### Computed mean nearest-neighbour distance and density for crystals of space group Pm

For 12 crystals of space group Pm, the mean nearest-neighbour distance and density have been calculated with MACE-MPA-0+D3(BJ), using MACE. The results are collected in the table below. The mean atomic mass listed in the table is not a result of the calculations but follows directly from the chemical formula.

| crystal | mean atomic mass (u) | mean nearest-neighbour distance (Å) | density (g/cm³) |
|---|---|---|---|
| Al2GaBN4 | 24 | 1.735 | 4.180 |
| ZrSi2N4 | 29 | 1.796 | 4.062 |
| Si2GeSnO8 | 31 | 1.844 | 5.533 |
| Al2GaBP4 | 32 | 2.184 | 2.997 |
| SiGe4SnN8 | 39 | 1.822 | 5.099 |
| Al2GaBAs4 | 54 | 2.286 | 4.385 |
| Ga3InAs3P | 72 | 2.438 | 5.095 |
| GaIn7As2P6 | 76 | 2.522 | 4.855 |
| Ga2In2As3N | 76 | 2.290 | 5.754 |
| W4SeS7 | 87 | 2.417 | 7.913 |
| Ge5Sn3 | 90 | 2.555 | 5.587 |
| Mo4Te6SeS | 105 | 2.622 | 7.518 |

The largest mean nearest-neighbour distance in the table belongs to Mo4Te6SeS (2.622 Å), the smallest to Al2GaBN4 (1.735 Å). The table shows a tendency for mean atomic mass and mean nearest-neighbour distance to increase together, though not without exceptions. This does not hold for Ga2In2As3N and Ga3InAs3P. The mean atomic mass is 76 u for Ga2In2As3N and 72 u for Ga3InAs3P, while the mean nearest-neighbour distance is 2.290 Å and 2.438 Å, so the mean nearest-neighbour distance of Ga2In2As3N is smaller.